Comparison of crystals that contain silver by minimum direct gap and effective electron mass

We calculate minimum direct gap and effective electron mass for 13 crystals that contain silver with PBEsol, using VASP, and list them below.

| crystal | structure | minimum direct gap (eV) | electron mass (mₑ) |
|---|---|---|---|
| KAlAgF5 | Pmmm | 3.2 | 0.65 |
| Na3LiAgBr2Cl3 | Imm2 | 3.0 | 0.40 |
| ScAgO2 | P6_3/mmc | 2.7 | 0.58 |
| Sc2CuAgCl8 | P-4 | 2.3 | 0.94 |
| LaTa2AgO7 | P4/mmm | 1.8 | 0.59 |
| ZnAg2SiS4 | Pmn2_1 | 1.3 | 0.19 |
| K4CuAgP2 | C2/m | 1.2 | 0.38 |
| AgBi2S3Cl | P2_1/m | 1.2 | 0.32 |
| K5AgTe3 | P-62m | 1.2 | 0.24 |
| AlGa3Ag4S8 | C2 | 1.1 | 0.15 |
| KScAg4O4 | I-4m2 | 1.1 | 0.29 |
| V2AgHO6 | R3 | 1.0 | 1.67 |
| KAgO2 | P2_1/c | 0.8 | 1.00 |

Of all entries, V2AgHO6 has the largest effective electron mass, 1.67 mₑ, and AlGa3Ag4S8 the smallest, 0.15 mₑ. The table shows no consistent connection between effective electron mass and minimum direct gap. Splitting the table gives a mean effective electron mass of 0.22 mₑ for the 3 crystals that contain sulfur and 0.67 mₑ for the rest.